The table below gives the band gap, electronic permittivity and birefringence of 8 crystals that contain lithium. All values were obtained from PBE calculations carried out in VASP.

<table>
<tr><th>crystal</th><th>structure</th><th>band gap (eV)</th><th>electronic relative permittivity</th><th>birefringence, extraordinary less ordinary index</th></tr>
<tr><td>NaLiSe</td><td>half-Heusler</td><td>2.51</td><td>4.1</td><td>0.00</td></tr>
<tr><td>CsLiICl</td><td>R3m</td><td>3.66</td><td>3.0</td><td>0.01</td></tr>
<tr><td>K3LiCr2O8</td><td>P-3m1</td><td>2.83</td><td>2.9</td><td>0.01</td></tr>
<tr><td>Li2MgC2O6</td><td>R-3</td><td>4.56</td><td>2.6</td><td>−0.17</td></tr>
<tr><td>KLi2AgF4</td><td>I-4</td><td>2.64</td><td>2.3</td><td>−0.01</td></tr>
<tr><td>K2LiAlF6</td><td>Fm-3m</td><td>7.46</td><td>2.1</td><td>0.00</td></tr>
<tr><td>LiF</td><td>rock salt</td><td>8.88</td><td>2.1</td><td>0.00</td></tr>
<tr><td>Na3LiF4</td><td>Pm-3m</td><td>6.43</td><td>1.9</td><td>0.00</td></tr>
</table>

The electronic permittivity broadly decreases as the band gap increases across the table. CsLiICl and KLi2AgF4 depart from this pattern: with 3.66 eV against 2.64 eV, CsLiICl has the larger band gap, yet its electronic permittivity of 3.0 is higher than the 2.3 found for KLi2AgF4.